Table of defect formation energy, outward shift of the neighbours and maximum gap near the Fermi level for gallium vacancies

The table lists 8 gallium vacancies with their defect formation energy, outward shift of the neighbours and maximum gap near the Fermi level. Every value comes from my LDA calculations in VASP.

| crystal | crystal structure | defect | defect formation energy (eV) | mean outward shift of neighbours (Å) | max. gap near the Fermi level (eV) |
|---|---|---|---|---|---|
| Ga3PO7 | R3m | Ga vacancy, cell of 32 atoms | 10.9 | 0.057 | 3.320 |
| Mg2AlGa3O8 | Imm2 | Ga vacancy (4-fold site), cell of 27 atoms | 10.7 | 0.155 | 3.019 |
| Ga2O3 | R-3c | Ga vacancy, cell of 39 atoms | 9.9 | 0.148 | 2.929 |
| ScZnGaO4 | R3m | Ga vacancy, cell of 27 atoms | 9.0 | 0.214 | 2.825 |
| MgGaInO4 | R3m | Ga vacancy, cell of 27 atoms | 9.8 | 0.141 | 2.072 |
| GaInO3 | R3c | Ga vacancy, cell of 39 atoms | 9.8 | 0.170 | 1.997 |
| GaAlP2 | P-4m2 | Ga vacancy, cell of 31 atoms | 4.4 | -0.167 | 1.147 |
| AlGa2In2N5 | R3m | Ga vacancy (site 2 of 2), cell of 39 atoms | 5.1 | 0.122 | 0.979 |

There is a loose tendency for crystals with a larger maximum gap near the Fermi level to have a higher defect formation energy too. An exception I noticed is the Ga vacancy in ScZnGaO4: its maximum gap near the Fermi level of 2.825 eV is above the 1.997 eV of the Ga vacancy in GaInO3, but its defect formation energy, 9.0 eV, is lower than the 9.8 eV I get for the Ga vacancy in GaInO3. The spread in defect formation energy is set by the Ga vacancy in Ga3PO7, at 10.9 eV, and the Ga vacancy in GaAlP2, at 4.4 eV. I treated the defects as neutral and took the pure elements as the source and sink of exchanged atoms.